The table below lists the mean nearest-neighbour distance and surface energy of 11 films with (110) faces that contain oxygen, all calculated with MACE-MPA-0 in MACE.

```
crystal        crystal structure    film  mean nearest-neighbour distance (Å)  surface energy (J/m²)
Mg4ZnO5(110)                C2/m  11.3 Å                                 2.02                    2.1
MgO(110)               rock salt   9.0 Å                                 2.05                    2.0
Ge2N2O(110)                 Imm2  11.8 Å                                 1.78                    1.5
RuO2(110)               I4_1/amd   6.7 Å                                 1.91                    1.3
Ba2YNbO6(110)              Fm-3m   9.0 Å                                 2.18                    1.2
ScTaO4(110)                 P2/c   7.3 Å                                 1.91                    1.2
ZnBeO2(110)                I-42d   9.1 Å                                 1.70                    1.2
ScAsO4(110)             I4_1/amd   7.2 Å                                 1.79                    0.7
GeO2(110)                 C222_1   4.4 Å                                 1.77                    0.4
BaSrO2(110)               P4/mmm   8.0 Å                                 2.60                    0.4
PaSO(110)           half-Heusler   4.2 Å                                 2.28                   -0.3
```

No crystal in the table has a mean nearest-neighbour distance above that of BaSrO2(110) (2.60 Å) or below that of ZnBeO2(110) (1.70 Å). As far as this table goes, the mean nearest-neighbour distance and the surface energy are not related in any obvious way.